**Mean nearest-neighbour distance, maximum atomic spin moment and density for a set of crystals of space group P4/mmm that contain cobalt**

Given below are mean nearest-neighbour distance, maximum atomic spin moment and density of 9 crystals of space group P4/mmm that contain cobalt, as calculated with PBE using Quantum ESPRESSO.

```
crystal     mean nearest-neighbour distance (Å)  max. spin moment of an atom (μB)  density (g/cm³)
Al4Co2NiRh                                 2.50                               0.5            6.561
Mn2GaCoN                                   2.04                               1.3            7.818
Fe13Co3                                    2.46                               2.6            8.097
Fe2Co3Ni5                                  2.45                               2.8            8.555
FeCo3                                      2.48                               2.7            8.621
NbCo2Ni                                    2.51                               1.4            8.855
CoAg                                       2.68                               1.9            9.532
Co6PbSb                                    2.62                               1.2           10.735
Co2NiIr                                    2.52                               1.7           12.778
```

A tendency is seen: as the mean nearest-neighbour distance rises, the density mostly rises with it. Against this trend, the density of Al4Co2NiRh (6.561 g/cm³) is lower than that of Fe2Co3Ni5 (8.555 g/cm³), even though the mean nearest-neighbour distance of Al4Co2NiRh (2.50 Å) is larger than that of Fe2Co3Ni5 (2.45 Å).

Of all entries, CoAg has the largest mean nearest-neighbour distance (2.68 Å) and Mn2GaCoN the smallest (2.04 Å). With almost equal mean nearest-neighbour distance, 2.51 Å for NbCo2Ni and 2.52 Å for Co2NiIr, the two still differ clearly in density (8.855 g/cm³ and 12.778 g/cm³).